The table below lists 7 films with (110) faces that contain copper with their density of states near the Fermi level and work function, all of them calculated with WC in SIESTA 5.4.2. The starting point is a set of structures relaxed with PBEsol, a different method from the one behind these results.

| crystal | crystal structure | film | DOS within 0.2 eV of the Fermi level (states/eV per atom) | work function (eV) |
|---|---|---|---|---|
| In2CuAu3(110) | P4mm | 10.0 Å | 0.3 | 4.6 |
| Co3Cu2Si4(110) | – | 11 Å, Cu at the surface | 0.5 | 4.4 |
| AlCoCu(110) | I4mm | 8.0 Å | 0.8 | 4.6 |
| Ti2CuAu(110) | P4mm | 9.0 Å | 0.8 | 4.2 |
| TiNbCu4(110) | Amm2 | 3.8 Å | 0.9 | 3.5 |
| NiCu(110) | C2/m | 7.1 Å | 1.2 | 4.3 |
| CoNi2Cu(110) | Pmm2 | 6.0 Å | 1.2 | 5.1 |

In this table the density of states near the Fermi level and the work function don't show any clear relation to each other.